Crystals of four elements, computed elastic constant C44 and shear modulus

Calculated elastic constant C44 and shear modulus for 13 crystals of four elements follow. Method: PET-OMAD-S, program: UPET 0.3.1.

\begin{tabular}{lrr}
\hline
crystal & C44 (GPa) & shear modulus (GPa) \\
\hline
B5As2PN2 (R3m) & 122.7 & 86.9 \\
Zr2VCN2 (I4mm) & 105.5 & 140.3 \\
ScAl3Ga2N6 (P3m1) & 60.1 & 82.1 \\
SnPb2Te2S (P-3m1) & 43.1 & 22.4 \\
Na2Mg3P2S (P4/mmm) & 27.3 & 29.6 \\
AlTlAsP (R3m) & 24.6 & 29.2 \\
Mg2CuAsP (P3m1) & 22.9 & 22.6 \\
AlIn2SbP2 (P3m1) & 22.3 & 24.2 \\
Zn3CdSe3S (R3m) & 21.5 & 24.7 \\
Ga3InBi3P (R3m) & 16.4 & 17.7 \\
Cd2HgTeS2 (P3m1) & 11.1 & 13.6 \\
BSbAsP (R3m) & 8.8 & 27.1 \\
SrLi4Se2Br2 (P4/mmm) & 3.8 & 8.2 \\
\hline
\end{tabular}

As a rule, the elastic constant C44 is higher in crystals whose shear modulus is higher. BSbAsP and SnPb2Te2S break the pattern. Shear modulus: 27.1 GPa for BSbAsP, 22.4 GPa for SnPb2Te2S. Elastic constant C44: 8.8 GPa for BSbAsP, 43.1 GPa for SnPb2Te2S, so the elastic constant C44 of BSbAsP is lower. Of all entries, Zr2VCN2 shows the highest shear modulus (140.3 GPa) and SrLi4Se2Br2 the lowest (8.2 GPa). Averaged over the 3 crystals that contain nitrogen, shear modulus is 103.1 GPa. Over the remaining crystals it is 21.9 GPa.